For 17 crystals that contain zinc I have computed the formation energy, mean nearest-neighbour distance, Fermi velocity and density with PBEsol, using the unnamed code. The results are collected in the table below.

| crystal | structure | formation energy (eV/atom) | mean nearest-neighbour distance (Å) | mean Fermi velocity (×10⁵ m/s) | density (g/cm³) |
|---|---|---|---|---|---|
| Zn2AgAu | Heusler | -0.166 | 2.702 | 14.30 | 11.9 |
| Zn2AgAu | P4/mmm | -0.154 | 2.711 | 14.11 | 11.9 |
| ZnCu | R-3m | -0.066 | 2.571 | 11.47 | 8.7 |
| MgZnSn | half-Heusler | -0.123 | 2.754 | 9.04 | 5.4 |
| Zn2NiPt | Pmmm | -0.413 | 2.550 | 8.03 | 12.5 |
| ZnNiGe2 | P-3m1 | -0.155 | 2.411 | 8.01 | 7.2 |
| MgScZn2 | Heusler | -0.313 | 2.812 | 7.04 | 4.9 |
| ScZn2Au | Heusler | -0.493 | 2.735 | 6.58 | 9.8 |
| TiZn2Ge | P4/mmm | -0.341 | 2.680 | 6.07 | 7.2 |
| Zn2AsI | P-6m2 | -0.134 | 2.687 | 5.87 | 6.4 |
| TiZnPt2 | Heusler | -0.745 | 2.674 | 4.54 | 14.2 |
| Ac2ZnGe | Heusler | -0.420 | 3.319 | 3.75 | 8.7 |
| ZnCuS2 | P-4m2 | -0.481 | 2.255 | 3.48 | 4.5 |
| Ti2ZnPd | P4/mmm | -0.354 | 2.696 | 2.73 | 7.3 |
| ZnCuO2 | P3m1 | -0.921 | 1.941 | 2.28 | 5.8 |
| ZnFeO2 | P4/mmm | -1.041 | 2.109 | 2.17 | 6.5 |
| ZnCuO2 | P-4m2 | -0.892 | 1.953 | 1.94 | 5.8 |

Looking down the table, I see that the crystals with a higher formation energy mostly show a higher Fermi velocity too. Consider Zn2AsI and Zn2NiPt. The formation energy is -0.134 eV/atom for Zn2AsI and -0.413 eV/atom for Zn2NiPt, so Zn2AsI has the higher formation energy. Its Fermi velocity, however, is lower: 5.87 ×10⁵ m/s, as against 8.03 ×10⁵ m/s. The highest Fermi velocity in the table belongs to Zn2AgAu (Heusler) and the lowest to ZnCuO2 (P-4m2).